A worked example: mean nearest-neighbour distance and surface energy in films that contain niobium

Here we look at 10 films that contain niobium. For each one, the mean nearest-neighbour distance and surface energy were computed with MACE-MPA-0, using MACE, and the results are collected in the table.

| crystal | crystal structure | film | mean nearest-neighbour distance (Å) | surface energy (J/m²) |
|---|---|---|---|---|
| Li2NbSbO6(010) | Amm2 | 10.0 Å | 1.93 | 0.20 |
| TiNbO4(100) | Imm2 | 5.9 Å | 1.86 | 0.28 |
| LaNbO4(001) | I4_1/a | 8.8 Å | 1.98 | 0.69 |
| NbNO(110) | I4_1md | 9.7 Å | 1.91 | 1.23 |
| NbCoPb(110) | half-Heusler | 6.3 Å | 2.56 | 1.47 |
| NbNiSi(110) | half-Heusler | 5.9 Å | 2.38 | 2.04 |
| TiNbRu2(110) | P4/mmm | 4.3 Å | 2.61 | 2.12 |
| NbC(10-10) | NiAs type | 8.0 Å | 2.20 | 2.32 |
| Nb2AlC(11-20) | P6_3/mmc | 4.7 Å | 2.27 | 2.36 |
| NbW4(0001) | R-3m | 9.3 Å | 2.68 | 3.91 |

There is a tendency here, though not a strict law. A larger mean nearest-neighbour distance generally goes with a higher surface energy. Not every pair follows this rule. NbCoPb(110) has a larger mean nearest-neighbour distance than NbC(10-10) (2.56 Å against 2.20 Å), yet its surface energy is lower: 1.47 J/m² against 2.32 J/m². The largest mean nearest-neighbour distance belongs to NbW4(0001) (2.68 Å), the smallest to TiNbO4(100) (1.86 Å).